Calculated with revPBE+D3(BJ) in CP2K, the bulk modulus, mean nearest-neighbour distance, lattice parameter c and band gap of 6 crystals with the wurtzite structure are summarized in the following table.

| crystal | bulk modulus (GPa) | mean nearest-neighbour distance (Å) | c (Å) | band gap (eV) |
|---|---|---|---|---|
| BN | 385 | 1.5538 | 4.19 | 5.293 |
| GaN | 181 | 1.9564 | 5.21 | 1.873 |
| CdO | 92 | 2.2138 | 5.73 | 0.000 |
| InN | 127 | 2.1752 | 5.77 | 0.000 |
| AlSb | 58 | 2.6421 | 7.10 | 1.139 |
| InSb | 44 | 2.8256 | 7.59 | 0.000 |

The 3 crystals that contain nitrogen have a mean band gap of 2.389 eV, compared with 0.380 eV for the rest. A larger band gap is, for most entries, accompanied by a higher bulk modulus. For AlSb and InN, the trend does not hold: the band gap is 1.139 eV for AlSb and 0.000 eV for InN, whereas the bulk modulus is 58 GPa and 127 GPa, respectively, so the bulk modulus of AlSb is lower.